For 7 tantalum-doped crystals that contain silicon we have calculated the change in volume per atom, substitution energy and distance to the site's neighbours with r2SCAN, using VASP 6.6.1, and the results are collected in the following table.

```
crystal     crystal structure                      defect  change in volume (%)  substitution energy (eV)  mean distance to neighbours (Å)
YIr2Si2                P4/nmm  Ta-doped, cell of 30 atoms                  -1.5                       3.1                             3.13
BaSi2               CdI2 type  Ta-doped, cell of 27 atoms                  -2.0                       3.2                             2.77
ZrHfTi2Si8                 Cm  Ta-doped, cell of 24 atoms                   0.4                       0.8                             2.70
TiSi2                    Cmcm  Ta-doped, cell of 30 atoms                   0.3                       0.7                             2.69
Nb3Si                   Pm-3n  Ta-doped, cell of 32 atoms                   0.0                       0.2                             2.96
NbSi2                  P6_422  Ta-doped, cell of 27 atoms                  -0.1                       0.2                             2.71
ZrNi2Si2               I4/mmm  Ta-doped, cell of 25 atoms                  -1.5                       1.8                             2.95
```

A higher substitution energy mostly goes together with a smaller change in volume per atom in this table, although some crystals depart from this. Exceptions exist, and Ta-doped ZrHfTi2Si8 and Ta-doped NbSi2 provide one. Although Ta-doped ZrHfTi2Si8 has the higher substitution energy of the two, 0.8 eV against 0.2 eV, its change in volume per atom of 0.4 % is larger than that of Ta-doped NbSi2, -0.1 %. The defects are neutral, and their energies are for atoms exchanged with the pure elements.